Point defects in crystals that contain sulfur: outward shift of the neighbours, gap between filled and empty levels and defect formation energy from calculation

Using CP2K, the outward shift of the neighbours, gap between filled and empty levels and defect formation energy of the 15 point defects in crystals that contain sulfur collected in this table were computed with optB88-vdW.

```
crystal     crystal structure                                                                             defect  mean outward shift of neighbours (Å)  gap between filled and empty levels (eV)  defect formation energy (eV)
Zn2SeS                    R3m                                   Se-on-S antisite (site 2 of 2), cell of 32 atoms                                  0.08                                     1.230                         0.541
Li3NbTe2S2               Cmm2                                                 S-on-Te antisite, cell of 32 atoms                                 -0.28                                     1.151                        -1.238
PtSnS4                  P-3m1                                                       Sn vacancy, cell of 23 atoms                                 -0.02                                     0.784                         3.002
SnS2                   P6_3mc                                          S vacancy (site 2 of 2), cell of 23 atoms                                 -0.07                                     0.738                         1.393
WS2                  P6_3/mmc                                                        S vacancy, cell of 23 atoms                                 -0.05                                     0.438                         3.515
Pb3Se2S                  Immm                                  Se-on-Pb antisite (site 2 of 2), cell of 30 atoms                                 -0.12                                     0.313                         2.272
Sb4Te2Se3S                 Cm                                  Te-on-Se antisite (site 1 of 3), cell of 30 atoms                                  0.06                                     0.232                         0.281
ZrSnS4                   P2/m                                                       Sn vacancy, cell of 23 atoms                                 -0.08                                     0.209                         3.070
Zn2Hg2SeS3               P3m1                                S vacancy (next to 1 Hg and 3 Zn), cell of 31 atoms                                 -0.17                                     0.020                         2.008
WMoTeS3                  P3m1                                                Te-on-Mo antisite, cell of 24 atoms                                  0.23                                     0.000                         4.958
PtSnSe2S2                P3m1                                  Sn-on-S antisite (next to 3 Sn), cell of 24 atoms                                  0.07                                     0.000                         1.661
PdSeS                  P2_1/c                                                Pd-on-Se antisite, cell of 24 atoms                                 -0.12                                     0.000                         0.994
TaReMo2S8                Pmm2                                  Ta-on-Mo antisite (site 2 of 2), cell of 24 atoms                                  0.01                                     0.000                        -0.747
W2Te2SeS                 P3m1                                 W vacancy (next to 3 S and 3 Te), cell of 23 atoms                                  0.01                                     0.000                         2.842
Zn3HgS4                    Pm  Zn vacancy (site 3 of 3), +2% biaxial strain in the (010) plane, cell of 31 atoms                                 -0.10                                     0.000                         3.737
```

For these entries, knowing the gap between filled and empty levels does not allow the outward shift of the neighbours to be judged in any clear way. On average, crystals that contain tungsten (3 of them) show an outward shift of the neighbours of 0.06 Å, and the others one of -0.06 Å.

For each defect, the energy refers to a neutral defect and to atoms exchanged with the pure elements.